Crystals of space group I4/mmm: elastic constant C33 and elastic constant C11

For 12 crystals of space group I4/mmm, the table gives the elastic constant C33 and elastic constant C11 that UPET yields at the PET-OMat-S level.

| crystal | C33 (GPa) | C11 (GPa) |
|---|---|---|
| TaBe12 | 271 | 367 |
| Mg4CBr4 | 83 | 50 |
| Li2GeN2 | 140 | 72 |
| ZrTi2N3 | 469 | 445 |
| Fe4Pt | 203 | 219 |
| Al2Cu | 171 | 143 |
| CaIr2As2 | 79 | 177 |
| VCo2Si2 | 316 | 255 |
| V8Cr | 259 | 253 |
| Ti5C2N3 | 511 | 484 |
| Nb2V | 214 | 215 |
| ZrGa2Fe2 | 191 | 116 |

A higher elastic constant C11 tends to go with a higher elastic constant C33 in this set. CaIr2As2 and Li2GeN2 run against this tendency: CaIr2As2 has the higher elastic constant C11 of the two (177 GPa against 72 GPa), yet its elastic constant C33, 79 GPa, is lower than that of Li2GeN2, 140 GPa. For the 3 crystals that contain nitrogen, the mean elastic constant C11 is 334 GPa, while the remaining crystals average 199 GPa.